A table of maximum atomic spin moment and formation energy for crystals of three elements

Here we have calculated the maximum atomic spin moment and formation energy for 16 crystals of three elements, using PBE as the method and SIESTA 5.4.2 as the program, and collected the results in a table. The values of mean atomic mass are not outcomes of the calculations but follow from the formula of each crystal.

| crystal | max. spin moment of an atom (μB) | formation energy (eV/atom) | mean atomic mass (u) |
|---|---|---|---|
| Co2IrRu (C2/m) | 1.36 | 0.110 | 102.8 |
| MnCoPd (P3m1) | 3.51 | 0.096 | 73.4 |
| CoNiRu (I4mm) | 1.23 | 0.149 | 72.9 |
| CoNiMo (I4mm) | 1.00 | 0.076 | 71.2 |
| CsMn2P2 (I4/mmm) | 1.88 | -0.547 | 60.9 |
| AlGa2Fe9 (I4/mmm) | 2.47 | -0.114 | 55.8 |
| CdNiO2 (Fd-3m) | 1.54 | -0.828 | 50.8 |
| MnSnN2 (C2/m) | 4.42 | 0.071 | 50.4 |
| TaVO4 (P-4m2) | 1.86 | -2.615 | 49.3 |
| LiFe6P4 (P-6m2) | 1.73 | -0.486 | 42.4 |
| TaV3O8 (Cmmm) | 1.38 | -2.650 | 38.5 |
| Mn2Ni3O5 (R-3m) | 4.33 | -0.926 | 36.6 |
| MnGeO3 (R3c) | 4.40 | -1.456 | 35.1 |
| YV3O6 (R3) | 1.92 | -2.713 | 33.8 |
| NbV2O6 (P-3m1) | 1.51 | -2.277 | 32.3 |
| TiAl3O6 (R3) | 0.86 | -2.890 | 22.5 |

For these crystals, the mean atomic mass varies without any clear link to the maximum atomic spin moment. Co2IrRu and TaV3O8 are close in maximum atomic spin moment, at 1.36 μB and 1.38 μB, but they differ clearly in mean atomic mass, which is 102.8 u for Co2IrRu and 38.5 u for TaV3O8. Averaged over the 5 crystals that contain manganese, the maximum atomic spin moment is 3.71 μB. For all the other crystals, the average is 1.53 μB. Of all the crystals listed, MnSnN2 has the largest maximum atomic spin moment (4.42 μB) and TiAl3O6 the smallest (0.86 μB).